Computed ionisation energy and electron affinity of films that contain selenium

Below are 6 films that contain selenium with their ionisation energy and electron affinity. Each value was calculated in GPAW with LDA. The structures used here come from an earlier relaxation with rev-vdW-DF2.

```
crystal                           film  ionisation energy (eV)  electron affinity (eV)
Sn2SeS(001)     12 Å, S at the surface                   4.607                    3.96
CdPb2Se3(110)  13 Å, Cd at the surface                   5.343                    5.22
GePb2Se3(110)  13 Å, Ge at the surface                   5.464                    4.99
SnPb2Se3(110)  13 Å, Sn at the surface                   5.193                    4.49
PbSe(110)      13 Å, Pb at the surface                   4.956                    4.19
SnSe(001)      12 Å, Se at the surface                   4.470                    4.04
```

GePb2Se3(110) has the highest ionisation energy in the table, 5.464 eV. SnSe(001) has the lowest ionisation energy, 4.470 eV. As a rule of thumb, a higher ionisation energy comes with a larger electron affinity in this table. Some crystals do not follow it. One exception is Sn2SeS(001). It has a higher ionisation energy than SnSe(001) (4.607 eV against 4.470 eV), but its electron affinity is smaller (3.96 eV against 4.04 eV).